## Values of mean nearest-neighbour distance and linear thermal expansion coefficient at 300 K obtained for crystals that contain sulfur

Calculations with PBEsol in Quantum ESPRESSO 7.5 gave the mean nearest-neighbour distance and linear thermal expansion coefficient at 300 K of 6 crystals that contain sulfur, which are collected in the table below.

| crystal | structure | mean nearest-neighbour distance (Å) | linear thermal expansion at 300 K (×10⁻⁶/K) |
|---|---|---|---|
| PbSnS2 | R-3m | 2.892 | 21 |
| Sc4Se3S | Pm-3m | 2.667 | 15 |
| Y3PbS4 | Pm-3m | 2.786 | 14 |
| YScS2 | P4/mmm | 2.660 | 13 |
| ScS | rock salt | 2.572 | 12 |
| HfSO | P2_13 | 2.233 | 5 |

On the whole, where the mean nearest-neighbour distance was larger, the linear thermal expansion coefficient at 300 K was larger too. One exception was Y3PbS4, whose mean nearest-neighbour distance of 2.786 Å was larger than the 2.667 Å of Sc4Se3S, while its linear thermal expansion coefficient at 300 K, 14 ×10⁻⁶/K, was smaller than that of Sc4Se3S, 15 ×10⁻⁶/K. The largest mean nearest-neighbour distance in the table was that of PbSnS2 (2.892 Å), and the smallest was that of HfSO (2.233 Å).